**Results: volume per atom and elastic constant C11 of crystals of space group F-43m**

For 9 crystals of space group F-43m, the volume per atom and elastic constant C11 were computed with PET-OMat-S using UPET, and the results are collected in the following table. Some of these crystals exist only on paper, and calculations of this kind do not indicate whether the others can be made.

| crystal | volume per atom (Å³) | C11 (GPa) |
|---|---|---|
| Mg2AlTl | 22.740 | 28 |
| Ag2AuBi | 21.218 | 60 |
| Ta4FeS8 | 19.380 | 102 |
| MnAgPtGe | 16.052 | 104 |
| AlNiAg2 | 15.095 | 115 |
| AlAgRhRu | 14.771 | 203 |
| MnGaPtOs | 14.355 | 252 |
| InNiCu2 | 13.773 | 126 |
| SrCaTaAlO6 | 11.882 | 300 |

Of the crystals listed, SrCaTaAlO6 has the highest elastic constant C11, 300 GPa, and Mg2AlTl has the lowest elastic constant C11, 28 GPa. In general, the volume per atom is smaller where the elastic constant C11 is higher. A counterexample is AlAgRhRu, whose elastic constant C11 (203 GPa) is higher than that of InNiCu2 (126 GPa) but whose volume per atom (14.771 Å³) is larger than the value for InNiCu2 (13.773 Å³).